For 10 crystals that contain oxygen, the table gives the electronic permittivity and volume per atom as obtained from LDA calculations carried out with VASP.

<table>
<tr><th>crystal</th><th>structure</th><th>electronic relative permittivity</th><th>volume per atom (Å³)</th></tr>
<tr><td>K2O</td><td>antifluorite</td><td>3.23</td><td>19.857</td></tr>
<tr><td>YClO</td><td>P4/nmm</td><td>4.51</td><td>15.833</td></tr>
<tr><td>LaLuO3</td><td>P3m1</td><td>4.63</td><td>13.723</td></tr>
<tr><td>HfO2</td><td>I4_1/amd</td><td>4.17</td><td>13.495</td></tr>
<tr><td>La2ScAlO6</td><td>R-3</td><td>4.98</td><td>11.616</td></tr>
<tr><td>NaZnCO3F</td><td>P-6m2</td><td>2.82</td><td>10.729</td></tr>
<tr><td>LuTaO4</td><td>P-4m2</td><td>5.88</td><td>10.566</td></tr>
<tr><td>LiTaO3</td><td>R3c</td><td>5.24</td><td>10.220</td></tr>
<tr><td>ScTaSi2O8</td><td>I-4m2</td><td>4.37</td><td>10.167</td></tr>
<tr><td>NaLi3O2</td><td>Pn-3m</td><td>2.92</td><td>9.452</td></tr>
</table>

The volume per atom ranges from 9.452 Å³ for NaLi3O2 to 19.857 Å³ for K2O. Knowing the volume per atom of a crystal in this table tells us little about its electronic permittivity. In volume per atom, NaZnCO3F and LuTaO4 hardly differ (10.729 Å³ against 10.566 Å³). In electronic permittivity, however, they are well apart, at 2.82 and 5.88.